We calculated the work function and mean nearest-neighbour distance of 15 films that contain iridium. The method was PBE, and the program was VASP 6.6.1. The results fill the table below.

| crystal | crystal structure | film | work function (eV) | mean nearest-neighbour distance (Å) |
|---|---|---|---|---|
| GaIr2Pb(11-20) | P-6m2 | 3.9 Å | 4.29 | 2.534 |
| Al6Co2CuIr3(10-10) | P-3m1 | 3.6 Å | 4.38 | 2.425 |
| HfIrSi2(100) | Pmn2_1 | 8.1 Å | 4.48 | 2.498 |
| Co4Ir(100) | C2/m | 3.6 Å | 4.55 | 2.404 |
| Al3PtIr(11-20) | P3m1 | 6.3 Å | 4.74 | 2.504 |
| Ir2Ru5(110) | – | 9 Å, Ir at the surface | 4.97 | 2.632 |
| AgIrRu2(110) | Pmmm | 8.9 Å | 4.98 | 2.624 |
| IrSi(100) | Pnma | 8.4 Å | 4.99 | 2.391 |
| CoIrSi4(101) | P4/mmm | 9.6 Å | 5.02 | 2.329 |
| Ir3Te4Se2(100) | – | 10 Å, Se at the surface | 5.13 | 2.575 |
| Ir2Ru(0001) | CdI2 type | 6.7 Å | 5.17 | 2.654 |
| PdIr(10-11) | R-3m | 4.8 Å | 5.19 | 2.637 |
| RhIr(110) | Pmmm | 4.4 Å | 5.31 | 2.645 |
| PdIr4(100) | C2/m | 11.9 Å | 5.33 | 2.647 |
| Pd3Ir2(001) | – | 10 Å, Ir at the surface | 5.69 | 2.711 |

At the top for work function stands Pd3Ir2(001), with 5.69 eV. At the bottom stands GaIr2Pb(11-20), with 4.29 eV. There is a clear trend. A larger mean nearest-neighbour distance tends to come with a larger work function. A few crystals may break it. GaIr2Pb(11-20) and CoIrSi4(101) go against the trend. The mean nearest-neighbour distance is 2.534 Å for GaIr2Pb(11-20) and 2.329 Å for CoIrSi4(101). But the work function is 4.29 eV for GaIr2Pb(11-20) and 5.02 eV for CoIrSi4(101), so it is smaller for GaIr2Pb(11-20). The same happens with HfIrSi2(100) and IrSi(100). Of the two, HfIrSi2(100) has the larger mean nearest-neighbour distance (2.498 Å against 2.391 Å). Its work function, though, is smaller: 4.48 eV against 4.99 eV.